### Band gaps of crystals of space group C2 that contain selenium

For 6 crystals of space group C2 that contain selenium, the band gaps were calculated with PBE, using the unnamed code, and the results are collected in the following table. Unlike the other quantities, the mean atomic mass is not calculated but derived from the chemical formula.

| crystal | mean atomic mass (u) | band gap (eV) |
|---|---|---|
| SeS | 55.52 | 1.4 |
| Se | 78.97 | 1.0 |
| ZnSe4 | 76.25 | 0.8 |
| Cd2HgSe3 | 110.39 | 0.7 |
| CdSe | 95.69 | 0.3 |
| PbSe | 143.09 | 0.0 |

SeS stands at the upper end of the range, with a band gap of 1.4 eV, and PbSe at the lower end, with 0.0 eV. The mean atomic mass and the band gap move in opposite directions in most cases, though not in every pair of crystals. Se departs from this tendency. Its mean atomic mass is higher than that of ZnSe4 (78.97 u against 76.25 u), yet its band gap is larger (1.0 eV against 0.8 eV).